What follows is a table of band gap and effective hole mass for 12 crystals of four elements, computed with PBEsol in SIESTA 5.4.2. Structures came from an earlier relaxation with PBE.

```
crystal	structure	band gap (eV)	hole mass (mₑ)
Cs2Pb2I3Cl3	Pmm2	1.8	0.25
Ti2SnPbO6	P4/mmm	1.3	0.40
YAl10InN12	P-1	3.4	0.59
TiSnPb2O6	Pmm2	1.7	0.60
ScNbPb2O6	Amm2	2.8	0.62
GaInB2N4	P3m1	1.0	0.69
Li3AgBrCl3	I4mm	2.4	1.32
CaYGaO4	I4mm	3.7	1.40
CdSi2SnO7	C2	2.4	2.00
KCa4AsO3	P-6m2	1.3	2.06
KSrVO4	Pnma	3.8	2.22
Cs4NbInBr12	R-3m	0.5	2.22
```

Effective hole mass and band gap show no clear relation here. With effective hole mass values of 0.59 mₑ and 0.60 mₑ, YAl10InN12 and TiSnPb2O6 are nearly matched, whereas their band gap comes out at 3.4 eV and 1.7 eV.